Defect formation energy, maximum atomic spin moment and gap between filled and empty levels results for point defects in crystals that contain nitrogen

All values in this table were calculated with r2SCAN, using VASP 6.6.1. It covers the defect formation energy, maximum atomic spin moment and gap between filled and empty levels of 8 point defects in crystals that contain nitrogen.

| crystal | crystal structure | defect | defect formation energy (eV) | max. spin moment of an atom (μB) | gap between filled and empty levels (eV) |
|---|---|---|---|---|---|
| Zr3Hf3N4O6 | Cm | Zr vacancy (site 3 of 3), cell of 31 atoms | 13.48 | 0.9 | 0.44 |
| Ga5InN6 | Cm | Ga vacancy (site 2 of 5), cell of 23 atoms | 7.42 | 0.6 | 0.08 |
| InN | wurtzite | In vacancy, cell of 35 atoms | 6.45 | 0.5 | 0.00 |
| ScAlN2 | Pna2_1 | N vacancy (site 2 of 2), cell of 31 atoms | 5.25 | 0.2 | 0.59 |
| Si5SnN8 | R-3m | N vacancy (next to 4 Si), cell of 27 atoms | 5.13 | 0.2 | 0.28 |
| Ga3In2N5 | R3m | N interstitial, cell of 31 atoms | 3.60 | 0.5 | 0.00 |
| ScAlInN3 | P3m1 | N vacancy (next to 3 In and 1 Sc), cell of 47 atoms | 1.98 | 0.1 | 0.00 |
| KH2N | P2_1/m | N interstitial, cell of 33 atoms | 1.57 | 0.3 | 1.81 |

As a rule, where the maximum atomic spin moment was larger, the defect formation energy was higher too. Against the tendency, the N interstitial in Ga3In2N5 shows a larger maximum atomic spin moment than the N vacancy in ScAlN2 (0.5 μB vs. 0.2 μB), while its defect formation energy is lower (3.60 eV vs. 5.25 eV). The defect formation energy was highest for the Zr vacancy in Zr3Hf3N4O6 (13.48 eV) and lowest for the N interstitial in KH2N (1.57 eV).

Defect energies were computed for neutral defects, with atoms exchanged against the pure elements.